Calculated ionisation energy, electron affinity and band gap of single layers

For 7 single layers I have computed the ionisation energy, electron affinity and band gap with LDA, using GPAW. The results are collected in the table below. I did not relax the structures with the method used for the properties but beforehand, with r2SCAN+D3(BJ).

```
crystal    ionisation energy (eV)  electron affinity (eV)  band gap (eV)
SiS                           5.1                   4.944          0.166
Hf2Se3S                       5.9                   5.324          0.549
CrSiTe3                       5.2                   4.644          0.563
PtSnSe2S2                     6.1                   5.020          1.104
HfS2                          6.5                   5.382          1.152
Ga5InTe6                      5.5                   4.093          1.433
PbF4                         10.8                   7.973          2.825
```

A larger band gap goes, in most cases, with a higher ionisation energy. I note an exception in Ga5InTe6 and PtSnSe2S2. Although Ga5InTe6 has a larger band gap (1.433 eV) than PtSnSe2S2 (1.104 eV), its ionisation energy of 5.5 eV is lower than the 6.1 eV found for PtSnSe2S2.